# Volume per atom and Young's modulus across crystals that contain phosphorus

We calculated volume per atom and Young's modulus for 8 crystals that contain phosphorus with SevenNet-l3i5, using SevenNet 0.13.0. The table gives the results.

| crystal | volume per atom (Å³) | Young's modulus (GPa) |
|---|---|---|
| Rb2KTi3P3Br6 (P-62m) | 30.24 | 26.7 |
| Al7As4P3 (C2) | 22.20 | 91.7 |
| Sb4PClO4 (C2/m) | 17.83 | 62.9 |
| Ta6P5C (P2/m) | 15.47 | 142.1 |
| TaNb3As2P2 (Pmm2) | 17.04 | 218.5 |
| Zr6P5C (C2/m) | 17.63 | 145.8 |
| TaNbV2P4 (Cm) | 14.94 | 202.8 |
| HfTiSbP (P3m1) | 19.48 | 121.3 |

The highest Young's modulus is found for TaNb3As2P2 and the lowest Young's modulus for Rb2KTi3P3Br6, at 218.5 GPa and 26.7 GPa. Where the volume per atom is larger, the Young's modulus is mostly lower. Against this tendency, Al7As4P3 has a larger volume per atom than Sb4PClO4 (22.20 Å³ against 17.83 Å³) and still a higher Young's modulus (91.7 GPa against 62.9 GPa). Sb4PClO4 and Zr6P5C have nearly the same volume per atom (17.83 Å³ and 17.63 Å³) but clearly different Young's modulus (62.9 GPa and 145.8 GPa).